For 10 crystals of four elements, the volume per atom, net spin moment per atom and degree of spin polarisation near the Fermi level were calculated with PBE, using the unnamed plane-wave code, and the results are collected in the table.

| crystal | structure | volume per atom (Å³) | net moment per atom (μB) | degree of spin polarisation (%) |
|---|---|---|---|---|
| MnCrCd2Pt2 | R3m | 20.57 | 1.418 | 22.11 |
| HfFe5Ge2Sn2 | Cm | 16.28 | 0.838 | 26.06 |
| SrRu2PbO6 | P4mm | 12.55 | 0.317 | 2.85 |
| BaRu2SnO6 | Imm2 | 12.85 | 0.225 | 17.39 |
| Co3PtSi2Ge2 | Amm2 | 12.95 | 0.188 | 46.03 |
| HfCoNiSi2 | I-4m2 | 13.56 | 0.151 | 3.24 |
| TiRuPb2O6 | Pmm2 | 12.67 | 0.099 | 21.43 |
| Ca2TiRuO6 | P4/mmm | 11.78 | 0.071 | 24.56 |
| TiCrMo2B4 | Amm2 | 9.88 | 0.058 | 7.24 |
| TaVCN | Pmm2 | 10.15 | 0.027 | 4.39 |

In most pairs of crystals, the one with the larger volume per atom also has the larger net spin moment per atom. Compare HfCoNiSi2 with SrRu2PbO6: although HfCoNiSi2 has the larger volume per atom, 13.56 Å³ as opposed to 12.55 Å³, its net spin moment per atom (0.151 μB) is smaller than that of SrRu2PbO6 (0.317 μB). For the 3 crystals that contain titanium, the volume per atom averages 11.44 Å³. The others average 14.13 Å³. Volumes calculated with PBE tend to be slightly larger than measured ones, which makes the densities slightly too low.